Work function and density of states near the Fermi level of films that contain niobium from calculation

For 8 films that contain niobium, the work function and density of states near the Fermi level listed here were calculated with PBEsol, using VASP. The structures used here had been relaxed beforehand with PBE.

```json
[
  {"crystal": "NbC(001)", "crystal structure": "rock salt", "film": "9.0 Å", "work function (eV)": 3.698, "DOS within 0.2 eV of the Fermi level (states/eV per atom)": 0.4},
  {"crystal": "Nb3B2(100)", "crystal structure": "P4/mbm", "film": "12.4 Å", "work function (eV)": 3.916, "DOS within 0.2 eV of the Fermi level (states/eV per atom)": 0.5},
  {"crystal": "ZrHf2NbSi4(100)", "crystal structure": "–", "film": "11 Å, Nb at the surface", "work function (eV)": 4.123, "DOS within 0.2 eV of the Fermi level (states/eV per atom)": 0.5},
  {"crystal": "TiNbSi2Ge2(100)", "crystal structure": "C2", "film": "8.6 Å", "work function (eV)": 4.375, "DOS within 0.2 eV of the Fermi level (states/eV per atom)": 0.6},
  {"crystal": "Ta2NbGe6(001)", "crystal structure": "C222", "film": "13.6 Å", "work function (eV)": 4.470, "DOS within 0.2 eV of the Fermi level (states/eV per atom)": 0.7},
  {"crystal": "Nb3V2Cr(010)", "crystal structure": "–", "film": "14 Å, Cr at the surface", "work function (eV)": 4.486, "DOS within 0.2 eV of the Fermi level (states/eV per atom)": 1.4},
  {"crystal": "NbAlRu2(110)", "crystal structure": "Heusler", "film": "6.6 Å", "work function (eV)": 4.618, "DOS within 0.2 eV of the Fermi level (states/eV per atom)": 0.8},
  {"crystal": "NbW(110)", "crystal structure": "–", "film": "9 Å, W at the surface", "work function (eV)": 4.772, "DOS within 0.2 eV of the Fermi level (states/eV per atom)": 0.9}
]
```

At the top of the range in density of states near the Fermi level stands Nb3V2Cr(010) with 1.4 states/eV per atom, while NbC(001), with 0.4 states/eV per atom, sits at the bottom. Crystals with a higher density of states near the Fermi level mostly have a larger work function as well. For Nb3V2Cr(010), the density of states near the Fermi level of 1.4 states/eV per atom exceeds the 0.8 states/eV per atom of NbAlRu2(110), yet its work function is smaller, 4.486 eV against 4.618 eV, contrary to the trend.